### Single layers: electron affinity, mean nearest-neighbour distance, effective hole mass and minimum direct gap

This table collects calculated electron affinity, mean nearest-neighbour distance, effective hole mass and minimum direct gap for 9 single layers, obtained with PBEsol in VASP.

| crystal | electron affinity (eV) | mean nearest-neighbour distance (Å) | hole mass (mₑ) | minimum direct gap (eV) |
|---|---|---|---|---|
| HfO2 | 3.030 | 2.086 | 1.58 | 5.152 |
| GaN | 3.036 | 1.836 | 1.19 | 2.598 |
| ZrHfP2I2 | 4.410 | 2.662 | 0.32 | 1.953 |
| GaSBr | 4.859 | 2.443 | 0.43 | 1.524 |
| Mo2TeSe2S | 3.743 | 2.484 | 0.68 | 1.419 |
| Pt3SnSe8 | 4.568 | 2.520 | 0.58 | 1.228 |
| GeSnS4 | 5.509 | 2.446 | 0.45 | 1.129 |
| ZrHfSn2Se8 | 5.230 | 2.675 | 0.25 | 0.911 |
| Tl2O | 4.107 | 2.518 | 0.23 | 0.764 |

The minimum direct gap and the effective hole mass tend to rise together: a larger minimum direct gap usually goes with a larger effective hole mass. The tendency does not hold for ZrHfP2I2 and Pt3SnSe8. Although the minimum direct gap of ZrHfP2I2 is larger (1.953 eV against 1.228 eV), its effective hole mass is smaller (0.32 mₑ against 0.58 mₑ). The 3 crystals that contain hafnium have a mean minimum direct gap of 2.672 eV, while the others have one of 1.444 eV. Among these crystals, the minimum direct gap is largest for HfO2 (5.152 eV) and smallest for Tl2O (0.764 eV).